I calculated band gap and electron affinity for 12 films that contain antimony with SCAN, using VASP 6.6.1. The results are collected in the table below. For the structures, I used those obtained earlier by relaxation with r2SCAN.

```
crystal,crystal structure,film,band gap (eV),electron affinity (eV)
InAlSb2(11-20),P3m1,4.5 Å,1.626,3.75
B3Sb2As(100),Imm2,3.6 Å,1.139,4.11
In3SbAsP(010),Cm,8.7 Å,1.134,3.91
Al6SbAs3P2(010),Cm,6.1 Å,1.129,4.40
Na3Sb(0001),P6_3/mmc,14.3 Å,0.963,1.94
AlGa2Sb2As(11-20),P3m1,8.5 Å,0.944,4.00
AlGa2Sb3(11-20),P3m1,8.8 Å,0.794,4.00
AlIn2SbAs2(100),Imm2,6.5 Å,0.468,4.58
In3SbAs2(100),I-4m2,6.6 Å,0.399,4.42
AlSb(110),zinc blende,6.6 Å,0.219,4.91
Al2GaSb3(11-20),P3m1,6.5 Å,0.181,4.82
B3SbAs2(010),Imm2,20.9 Å,0.174,4.68
```

Of all the crystals, AlSb(110) has the largest electron affinity, at 4.91 eV, and Na3Sb(0001) has the smallest, at 1.94 eV. Sorting by electron affinity shows a tendency: the crystals with a larger electron affinity mostly have a smaller band gap. This does not hold for B3Sb2As(100) and Na3Sb(0001). Although B3Sb2As(100) has the larger electron affinity (4.11 eV against 1.94 eV), its band gap of 1.139 eV is larger than that of Na3Sb(0001), 0.963 eV. With electron affinities of 4.40 eV and 4.42 eV, Al6SbAs3P2(010) and In3SbAs2(100) are nearly alike in this respect, but not in band gap, which is 1.129 eV and 0.399 eV.